# Calculated defect formation energy, maximum shift of a host atom and outward shift of the neighbours for point defects in crystals that contain germanium

Listed below are defect formation energy, maximum shift of a host atom and outward shift of the neighbours of 10 point defects in crystals that contain germanium. All values were calculated with PET-OMat-S using UPET.

| crystal | crystal structure | defect | defect formation energy (eV) | max. shift of a host atom (Å) | mean outward shift of neighbours (Å) |
|---|---|---|---|---|---|
| Ge2Sn | P3m1 | Ge vacancy (next to 4 Ge), cell of 23 atoms | 1.5 | 2.076 | −0.59 |
| Ti3Ir3Si2Ge | P-6 | Si vacancy (next to 6 Ir and 3 Ti), cell of 26 atoms | 1.7 | 0.291 | −0.17 |
| K2GeAs2 | Ibam | K vacancy, cell of 29 atoms | 1.5 | 0.362 | 0.02 |
| Si3Ge4C | P3m1 | Si vacancy (site 1 of 3), cell of 31 atoms | 2.1 | 0.380 | −0.15 |
| SiGe2 | P3m1 | Si vacancy (site 4 of 4), cell of 35 atoms | 2.7 | 0.477 | −0.25 |
| Si8Ge7Sn | R3m | Sn-on-Si antisite (site 5 of 8), cell of 48 atoms | 0.3 | 0.182 | 0.18 |
| Ge | P6_3/mmc | Ge vacancy, cell of 35 atoms | 2.5 | 0.308 | −0.30 |
| PtGe2 | Pnnm | Pt vacancy, cell of 23 atoms | 1.3 | 0.219 | −0.17 |
| Ge3Sn | R3m | Sn-on-Ge antisite (next to 3 Ge and 1 Sn), cell of 28 atoms | 0.0 | 0.130 | 0.13 |
| GeSb2Te3Se | – | Te vacancy (next to 3 Ge and 3 Sb), sheet, cell of 27 atoms | 1.2 | 0.440 | −0.11 |

Defect formation energy ranges from 0.0 eV for the Sn-on-Ge antisite in Ge3Sn to 2.7 eV for the Si vacancy in SiGe2. Crystals with a higher defect formation energy mostly have a smaller outward shift of the neighbours. The Si vacancy in Si3Ge4C and the Ge vacancy in Ge2Sn go against this tendency. The defect formation energy of the Si vacancy in Si3Ge4C is 2.1 eV and that of the Ge vacancy in Ge2Sn is 1.5 eV, but the outward shift of the neighbours of the Si vacancy in Si3Ge4C, −0.15 Å, is larger than that of the Ge vacancy in Ge2Sn, −0.59 Å. Split by whether they contain tin, the crystals give mean defect formation energies of 0.6 eV for the 3 that do and 1.9 eV for the others. The defects are neutral, and their energies are for atoms exchanged with the pure elements.